For this exercise we take 8 crystals that contain zirconium and tabulate their density and effective electron mass. Every value was calculated with rev-vdW-DF2, using CP2K.

| crystal | density (g/cm³) | electron mass (mₑ) |
|---|---|---|
| BaSrZrTiO6 (F-43m) | 5.6 | 0.6 |
| ZrHfO4 (C2/m) | 6.7 | 1.1 |
| Zr3SnO8 (Amm2) | 6.2 | 0.6 |
| Zr4Hf3SnS16 (C2/m) | 4.8 | 0.5 |
| ZrHfO4 (P-4m2) | 8.3 | 0.9 |
| ZrSiGe4N8 (C2/m) | 5.8 | 0.2 |
| Zr3HfO8 (Amm2) | 7.2 | 0.8 |
| SrZrO3 (Imma) | 5.3 | 0.6 |

Crystals with a larger effective electron mass tend, on the whole, to have a higher density as well. Compare SrZrO3 with ZrSiGe4N8. The effective electron mass of SrZrO3 is larger (0.6 mₑ against 0.2 mₑ), while its density is lower (5.3 g/cm³ against 5.8 g/cm³).

Splitting the table, the mean density is 6.8 g/cm³ for the 4 crystals that contain hafnium and 5.7 g/cm³ for the remaining ones. At one end of the range of densities stands ZrHfO4 (P-4m2), with 8.3 g/cm³. At the other end is Zr4Hf3SnS16, with 4.8 g/cm³.